## Results for point defects in crystals that contain indium: maximum gap near the Fermi level and defect formation energy

In this experiment the maximum gap near the Fermi level and defect formation energy of 10 point defects in crystals that contain indium were computed with PBE, and VASP was used for all runs. The table collects the results.

| crystal | crystal structure | defect | max. gap near the Fermi level (eV) | defect formation energy (eV) |
|---|---|---|---|---|
| InAu7O4 | C2/m | Au vacancy (site 4 of 4), cell of 35 atoms | 0.544 | -0.4 |
| GaInO3 | P6_3/mmc | In-on-Ga antisite, cell of 30 atoms | 1.355 | 1.1 |
| Al5Ga2InN8 | P-42m | Ga-on-Al antisite (site 2 of 2), cell of 32 atoms | 2.294 | 1.9 |
| AlGaInN3 | Cm | N vacancy (next to 1 Al, 1 Ga and 2 In), cell of 35 atoms | 1.839 | 2.4 |
| InAgO2 | R-3m | O vacancy, cell of 27 atoms | 1.031 | 3.0 |
| Sc2GaInO6 | P-3m1 | O vacancy (next to 3 Ga and 1 Sc), cell of 29 atoms | 1.476 | 3.4 |
| YSc2InN4 | R3m | N vacancy (next to 3 Sc and 3 Y), cell of 31 atoms | 0.448 | 3.7 |
| YSc4InN6 | C2 | In-on-Sc antisite (site 1 of 4), cell of 36 atoms | 0.974 | 4.6 |
| Al5GaIn2N8 | P3m1 | N vacancy (site 7 of 8), cell of 47 atoms | 0.986 | 5.2 |
| Al2GaInO6 | P-3m1 | O vacancy (next to 3 Al), cell of 29 atoms | 1.333 | 6.1 |

Of all crystals in the table, the Ga-on-Al antisite in Al5Ga2InN8 has the largest maximum gap near the Fermi level, at 2.294 eV, and the N vacancy in YSc2InN4 the smallest, at 0.448 eV. The maximum gap near the Fermi level and the defect formation energy show no clear relation in this table.